Using GPAW and PBEsol, the mean nearest-neighbour distance and band gap were calculated for 10 films that contain mercury, as listed in the table below.

| crystal | crystal structure | film | mean nearest-neighbour distance (Å) | band gap (eV) |
|---|---|---|---|---|
| Zn3HgS4(010) | Cm | 9.6 Å | 2.31 | 1.8 |
| Zn2HgSe3(100) | Imm2 | 4.1 Å | 2.41 | 1.9 |
| Hg2TeS(11-20) | P3m1 | 4.4 Å | 2.52 | 1.6 |
| Zn2HgTe3(11-20) | P3m1 | 4.4 Å | 2.59 | 1.9 |
| Cd5HgTe3Se3(010) | Cm | 13.4 Å | 2.65 | 0.8 |
| MnHgTe2(11-20) | R3m | 9.1 Å | 2.68 | 0.0 |
| CdHg2Te2Se(010) | – | 14 Å, Se at the surface | 2.71 | 0.4 |
| RbHgSe(001) | – | 7 Å, Rb at the surface | 2.94 | 1.0 |
| NaScCdHg(110) | P4mm | 7.4 Å | 2.94 | 0.0 |
| K2HgAs(10-10) | P6_3/mmc | 13.5 Å | 3.06 | 0.0 |

The mean nearest-neighbour distance ranges from 2.31 Å for Zn3HgS4(010) up to 3.06 Å for K2HgAs(10-10). Crystals with a larger mean nearest-neighbour distance mostly have a smaller band gap. It does not hold for RbHgSe(001) and MnHgTe2(11-20). Here the crystal with the larger mean nearest-neighbour distance, RbHgSe(001) (2.94 Å against 2.68 Å), is also the one whose band gap is larger (1.0 eV against 0.0 eV).